### Formation energy, band gap and elastic constant C44 of crystals that contain oxygen

This table covers 6 crystals that contain oxygen. For each crystal it gives the formation energy, band gap and elastic constant C44. The values come from calculations with revPBE, run in the unnamed code.

```
crystal           structure  formation energy (eV/atom)  band gap (eV)  C44 (GPa)
ScAlO3     cubic perovskite                      −2.646           1.44     121.48
BaBe3O4               P-62c                      −2.568           4.47      52.99
TaAlPb2O6             Fm-3m                      −2.032           2.80     104.54
AlBiO3     cubic perovskite                      −1.801           1.50     129.88
AlSbO3     cubic perovskite                      −1.640           1.16     121.31
AlRuO3     cubic perovskite                      −0.914           0.00      84.28
```

The highest elastic constant C44 belongs to AlBiO3. The lowest elastic constant C44 belongs to BaBe3O4. The elastic constant C44 does not follow the band gap in any clear way here.